## Point defects in crystals that contain beryllium: calculated distance to the site's neighbours, change in volume per atom and maximum gap near the Fermi level

This table gives distance to the site's neighbours, change in volume per atom and maximum gap near the Fermi level for 10 point defects in crystals that contain beryllium. The values are not measured. They were calculated with PBEsol, using VASP 6.6.1.

| crystal | crystal structure | defect | mean distance to neighbours (Å) | change in volume (%) | max. gap near the Fermi level (eV) |
|---|---|---|---|---|---|
| ZnBe3O4 | I-42m | B-doped, +0.5% biaxial strain in the (001) plane, cell of 40 atoms | 1.5086 | −0.071 | 4.2 |
| ZnBe3Te4 | R3m | Ag-doped, cell of 32 atoms | 2.6623 | 1.855 | 1.5 |
| BeCd3SeS3 | R3m | As-doped, cell of 32 atoms | 2.2406 | −0.086 | 1.0 |
| BeTe | zinc blende | As-doped, cell of 54 atoms | 2.7513 | 1.697 | 0.9 |
| Zn2BeHgTe4 | Pmm2 | As-doped, cell of 32 atoms | 2.4143 | −1.793 | 0.9 |
| BeSiAs2 | I-42d | Ge-doped, cell of 32 atoms | 2.3180 | 0.029 | 0.6 |
| BeS2 | Cccm | 12.5% Lu, +4.5% biaxial strain in the (001) plane | 2.5406 | 3.554 | 0.6 |
| Be2SiGeP4 | I-4 | Sb-doped, cell of 32 atoms | 2.4318 | 2.479 | 0.5 |
| LiBeAs | P4/nmm | Sn-doped, cell of 24 atoms | 2.4950 | 2.348 | 0.4 |
| Be2C | antifluorite | P-doped, cell of 24 atoms | 2.0833 | 8.371 | 0.4 |

For the 3 crystals that contain zinc, the mean maximum gap near the Fermi level is 2.2 eV, compared with 0.6 eV for the others. The table shows a tendency for the maximum gap near the Fermi level to decrease as the change in volume per atom increases. Some crystals do not fit this tendency. Compare Ag-doped ZnBe3Te4 and As-doped Zn2BeHgTe4. Ag-doped ZnBe3Te4 has the larger change in volume per atom, 1.855 % against −1.793 %. Its maximum gap near the Fermi level, however, is larger: 1.5 eV against 0.9 eV.